# Crystals that contain nickel and their net spin moment per atom, formation energy and Drude plasma energy

Calculations with PBE in VASP provide the net spin moment per atom, formation energy and Drude plasma energy of 8 crystals that contain nickel, which are given in the table below.

```
crystal            net moment per atom (μB)  formation energy (eV/atom)  Drude plasma energy (eV)
CoNiB2 (P4/mmm)                        0.17                        0.01                     6.168
CoNi2Pd (R3m)                          0.83                        0.07                     6.036
Co2NiCu (P-6m2)                        0.99                        0.07                     6.034
CoNi2Pd (I4/mmm)                       0.86                        0.04                     5.976
CoNi2Pd (P-6m2)                        0.84                        0.06                     5.935
MnNi2Sn (Heusler)                      1.02                       −0.18                     5.673
AlCoNiIr (F-43m)                       0.56                       −0.32                     4.414
CoNiSi (P3m1)                          0.04                       −0.45                     3.689
```

The highest Drude plasma energy is found for CoNiB2 and the lowest for CoNiSi. As the formation energy increases, the Drude plasma energy mostly increases too. Compare Co2NiCu with CoNiB2. The formation energy is higher for Co2NiCu (0.07 eV/atom, against 0.01 eV/atom), while the Drude plasma energy of Co2NiCu is lower (6.034 eV, against 6.168 eV). For the 3 crystals that contain palladium, the Drude plasma energy averages 5.982 eV, against 5.196 eV for the other crystals.